Logged here are 8 point defects in crystals that contain indium with their change in volume per atom and distance to the site's neighbours, computed at the PBEsol level using VASP 6.6.1.

```
crystal     crystal structure                      defect  change in volume (%)  mean distance to neighbours (Å)
GaInO3                    R32  Mg-doped, cell of 40 atoms                 -1.13                           2.1264
InAs                 wurtzite   O-doped, cell of 36 atoms                 -2.50                           2.3212
InBP2                    P3m1  Ge-doped, cell of 36 atoms                 -1.12                           2.3295
In5Sb2P3                  R3m                      25% Si                 -2.79                           2.6001
AlGa2InAs4                 Pm                      25% Se                  2.79                           2.6242
AlGaInAs3                P3m1  Sn-doped, cell of 24 atoms                  1.26                           2.6295
La2Al3In                 Pmm2                    16.7% Zn                 -0.15                           2.6800
AlIn2SbAs2               Imm2  Pb-doped, cell of 30 atoms                  1.33                           2.7687
```

Change in volume per atom runs from -2.79 % for In5Sb2P3 with 25% Si up to 2.79 % for AlGa2InAs4 with 25% Se. Taken across the table, the crystals with the larger change in volume per atom mostly show the larger distance to the site's neighbours too. Compare Mg-doped GaInO3 and In5Sb2P3 with 25% Si. Although Mg-doped GaInO3 has the larger change in volume per atom (-1.13 %, with -2.79 % for In5Sb2P3 with 25% Si), its distance to the site's neighbours is smaller, at 2.1264 Å against 2.6001 Å. The 4 crystals that contain aluminium have a mean change in volume per atom of 1.31 %, against -1.89 % for the others.